Runs with PBEsol in VASP 6.6.1 give the surface energy and maximum atomic spin moment of 10 films that contain aluminium shown below.

```
crystal           crystal structure    film  surface energy (J/m²)  max. spin moment of an atom (μB)
AlFe3(111)               Cu3Au type  10.4 Å                   2.35                               2.3
Al2Ni9Ge(0001)                P-3m1   6.1 Å                   2.24                               0.2
MnAl(101)                    P4/mmm  10.7 Å                   2.00                               2.7
Al2CoPt(001)                   P2_1   4.7 Å                   1.97                               0.8
Al2Co(11-20)                  P-3m1   6.9 Å                   1.77                               1.1
Ti2Al3Co3(11-20)                R3m   4.1 Å                   1.65                               1.8
MnAlGe(100)                  P4/nmm   3.9 Å                   1.64                               2.9
Al3Co(11-20)                   R-3m   8.4 Å                   1.61                               1.0
GdAl3Cu(100)                   I4mm   4.1 Å                   1.46                               6.8
Al2CoAg(110)                   P4mm   4.5 Å                   1.28                               0.0
```

In this set, surface energies do not follow maximum atomic spin moments in any clear way. Averaged over the 5 crystals that contain cobalt, the maximum atomic spin moment is 0.9 μB. The others average 3.0 μB.